Crystals that contain tantalum: formation energy and net spin moment per atom outside the frozen 4f shells

For 6 crystals that contain tantalum, the table gives the formation energy and net spin moment per atom outside the frozen 4f shells as calculated with PBE+U in VASP.

```
crystal     structure  formation energy (eV/atom)  net moment per atom, without frozen 4f (μB)
Eu2HoTaO6      P2_1/c                       -3.60                                        1.400
Nd2EuTa2O9     Cmc2_1                       -3.59                                        0.000
Eu2TmTaO6       Fm-3m                       -3.56                                        1.400
Eu2ErTaO6       Fm-3m                       -3.54                                        1.400
ErTaCrO6           C2                       -3.13                                        0.222
PrGd2Ta2C6     I4/mmm                        0.16                                        1.263
```

The formation energy says little about the net spin moment per atom outside the frozen 4f shells in this set of crystals. With -3.59 eV/atom and -3.56 eV/atom, Nd2EuTa2O9 and Eu2TmTaO6 are close in formation energy, while their net spin moment per atom outside the frozen 4f shells is clearly apart (0.000 μB and 1.400 μB).